Below: minimum direct gap and ionisation energy for 9 films that contain titanium, as calculated with PBEsol in VASP.

```
crystal	crystal structure	film	minimum direct gap (eV)	ionisation energy (eV)
TiGeO4(100)	Imm2	3.7 Å	3.8	8.1
TiSiO4(010)	Cmmm	6.3 Å	1.4	7.8
TiO2(110)	–	8 Å, O at the surface	2.6	7.0
Rb2TiCl6(111)	Fm-3m	22.8 Å	2.2	6.6
HfTiSe4(110)	I4_1/amd	6.2 Å	0.9	6.0
Ti2N2O(110)	Cmc2_1	5.1 Å	2.3	4.9
TiRuTe(110)	half-Heusler	8.6 Å	0.3	4.1
TiAlN2(11-20)	P3m1	6.3 Å	0.4	3.6
TiSiGeC(11-20)	P3m1	3.6 Å	0.2	3.5
```

The table showed a tendency for the ionisation energy to be higher in crystals whose minimum direct gap was larger. Against this tendency, the ionisation energy of Ti2N2O(110) (4.9 eV) was lower than that of TiSiO4(010) (7.8 eV), even though Ti2N2O(110) had the larger minimum direct gap (2.3 eV against 1.4 eV).